Density and lattice parameter a of crystals with the diamond structure

Below are the density and lattice parameter a for 16 crystals with the diamond structure. I computed every value with BLYP in VASP.

```
crystal,density (g/cm³),a (Å)
Tl,6.68,7.4055
In,4.48,6.9824
Sn,4.98,6.8142
Hf,7.93,6.6852
Ag,5.51,6.3819
Au,10.37,6.3184
Ta,10.02,6.2144
W,11.72,5.9289
Pt,12.62,5.8998
Ge,4.71,5.8946
Mo,6.54,5.7996
Re,13.22,5.7195
Ir,14.02,5.6676
Ru,7.88,5.5451
Cu,5.13,5.4804
Ni,5.58,5.1886
```

Sorting by the density does not bring the lattice parameter a into any recognisable order. I get the smallest lattice parameter a for Ni (5.1886 Å) and the largest lattice parameter a for Tl (7.4055 Å).

With BLYP, volumes tend to come out a little above measured values, which pushes densities a little down.